### Computed lattice parameter a and Young's modulus: crystals with the antifluorite structure

Below are lattice parameter a and Young's modulus of 6 crystals with the antifluorite structure, all computed with PET-OMat-S using UPET.

```
crystal	a (Å)	Young's modulus (GPa)
Cs2S	8.2311	15
Rb2S	7.8361	19
K2S	7.4700	23
Na2S	6.5680	37
Li2S	5.6973	77
Al2Ni	5.6760	100
```

With 100 GPa, Al2Ni tops the table in Young's modulus. At the bottom is Cs2S, with 15 GPa. The order by lattice parameter a is exactly the reverse of the order by Young's modulus. The Young's modulus drops steadily down the group (Li2S 77 GPa, Na2S 37 GPa, K2S 23 GPa, Rb2S 19 GPa, Cs2S 15 GPa).